We calculated the minimum direct gap, mean nearest-neighbour distance and density of 6 crystals of space group Pnma with PBE+D3(BJ), using SIESTA 5.4.2, and list them in the table. The mean atomic mass in the table is not a result of the calculations but follows directly from the formula.

| crystal | mean atomic mass (u) | minimum direct gap (eV) | mean nearest-neighbour distance (Å) | density (g/cm³) |
|---|---|---|---|---|
| Bi2Te3 | 160.15 | 0.338 | 3.0375 | 7.815 |
| CdSnO3 | 55.82 | 0.612 | 2.1376 | 7.361 |
| Bi2Se3 | 130.97 | 0.858 | 2.8491 | 7.693 |
| Bi2S3 | 102.83 | 1.192 | 2.7337 | 6.917 |
| CaH2 | 14.03 | 3.785 | 2.2614 | 2.054 |
| CaF2 | 26.02 | 7.706 | 2.3188 | 3.476 |

Crystals with a higher mean atomic mass tend to have a larger mean nearest-neighbour distance as well. CdSnO3 and CaH2 provide a counterexample. The mean atomic mass of CdSnO3 is higher (55.82 u against 14.03 u), but the mean nearest-neighbour distance of CdSnO3 is smaller (2.1376 Å against 2.2614 Å).